**Table of volume per atom and density for crystals of three elements**

The table lists volume per atom and density for 10 crystals of three elements, calculated with HSEsol+SOC in the unnamed code. The mean atomic mass is fixed by the chemical formula rather than computed.

| crystal | structure | volume per atom (Å³) | density (g/cm³) | mean atomic mass (u) |
|---|---|---|---|---|
| LiInS2 | I-42d | 22.16 | 3.482 | 46.47 |
| ZnGeP2 | I-42d | 19.59 | 4.236 | 49.99 |
| InAgS2 | I-42d | 23.82 | 4.998 | 71.70 |
| BaAsF | Cmcm | 23.36 | 5.480 | 77.08 |
| InAuS2 | I-42d | 23.22 | 6.721 | 93.98 |
| Ta2Al3Ni | P6_3/mmc | 14.32 | 9.694 | 83.59 |
| Ni2CuSn | Pmmm | 12.62 | 9.854 | 74.91 |
| Ta2Al3Ir | P6_3/mmc | 14.95 | 11.759 | 105.84 |
| VPdPt | Pmmn | 13.75 | 14.185 | 117.48 |
| VPdPt | Pmmm | 13.73 | 14.209 | 117.48 |

No crystal here exceeds the density of VPdPt (Pmmm), which is 14.209 g/cm³, and none falls below that of LiInS2, which is 3.482 g/cm³. Crystals with a higher density mostly have a higher mean atomic mass as well. Ni2CuSn and InAuS2 go against this. The density is 9.854 g/cm³ for Ni2CuSn and 6.721 g/cm³ for InAuS2, while the mean atomic mass is 74.91 u for Ni2CuSn and 93.98 u for InAuS2, so Ni2CuSn has the lower mean atomic mass despite its higher density. Density is mean atomic mass over volume per atom, so the larger volume per atom of InAuS2 (23.22 Å³ against 12.62 Å³ for Ni2CuSn) makes it less dense than Ni2CuSn despite its heavier atoms. For the 3 crystals that contain indium, the mean density is 5.067 g/cm³. For all other crystals it is 9.917 g/cm³.